Using SevenNet at the SevenNet-0 level, we calculated the formation energy, Poisson's ratio, elastic constant C13 and transverse speed of sound of 14 crystals of space group R3m. The results are tabulated below.

| crystal | formation energy (eV/atom) | Poisson's ratio | C13 (GPa) | transverse speed of sound (km/s) |
|---|---|---|---|---|
| Co2NiRuSi8 | −0.4356 | 0.46 | 144 | 1.608 |
| YAgTeO | −1.4535 | 0.42 | 45 | 1.024 |
| Hf2Nb2CrN5 | −1.1723 | 0.41 | 207 | 2.178 |
| Sc2PdPtBi2 | −0.8953 | 0.41 | 79 | 1.378 |
| TaNbC | −0.5732 | 0.37 | 188 | 2.444 |
| YAgSeO | −1.6320 | 0.37 | 53 | 1.750 |
| TiSiC2 | −0.2438 | 0.34 | 130 | 4.396 |
| HgSnCO | 0.1937 | 0.34 | 69 | 2.165 |
| BaZrNi2Sb2 | −0.7125 | 0.33 | 40 | 1.826 |
| HfTaSiC | −0.7168 | 0.32 | 144 | 2.489 |
| NaBiTeSe | −0.6578 | 0.31 | 20 | 1.460 |
| Sr2ClF3 | −3.5480 | 0.30 | 26 | 2.349 |
| GeSn3TeS7 | −0.3073 | 0.29 | 22 | 1.927 |
| FeCo3Ni3 | 0.0691 | 0.15 | 24 | 2.594 |

Of the crystals listed, Hf2Nb2CrN5 has the highest elastic constant C13 (207 GPa) and NaBiTeSe the lowest (20 GPa). As a rule, though not in every case, the elastic constant C13 is higher where the Poisson's ratio is higher. For YAgTeO and HfTaSiC the pattern is reversed: YAgTeO has the higher Poisson's ratio (0.42 vs 0.32) but the lower elastic constant C13 (45 GPa vs 144 GPa). The 3 crystals that contain tellurium have a mean elastic constant C13 of 29 GPa, compared with 100 GPa for the rest.